The following 7 crystals that contain oxygen are listed with their minimum optical phonon frequency and Poisson's ratio, as calculated in the unnamed plane-wave code with PBEsol.

```
crystal             min. optical phonon at Γ (cm⁻¹)  Poisson's ratio
Li2TaNbO6 (P4/m)                            -199.40             0.23
Ba2ZrSnO6 (P4/mmm)                            83.33             0.25
K2TaVO6 (Fm-3m)                             -298.46             0.25
ZrHfGe2O8 (C2/m)                             -90.82             0.26
Mg4Bi2O (I4/mmm)                              60.36             0.31
CaIn2O4 (spinel)                              90.26             0.36
ZrHfO4 (I-4m2)                               124.80             0.39
```

In most cases, the higher the minimum optical phonon frequency, the higher the Poisson's ratio. The tendency does not hold for Ba2ZrSnO6 and ZrHfGe2O8. Although the minimum optical phonon frequency of Ba2ZrSnO6 (83.33 cm⁻¹) is higher than that of ZrHfGe2O8 (-90.82 cm⁻¹), its Poisson's ratio (0.25) is lower than that of ZrHfGe2O8 (0.26). ZrHfO4 has the highest minimum optical phonon frequency in the table (124.80 cm⁻¹), K2TaVO6 the lowest (-298.46 cm⁻¹). A negative frequency in this table stands for an imaginary mode, which shows that the structure as given is not stable.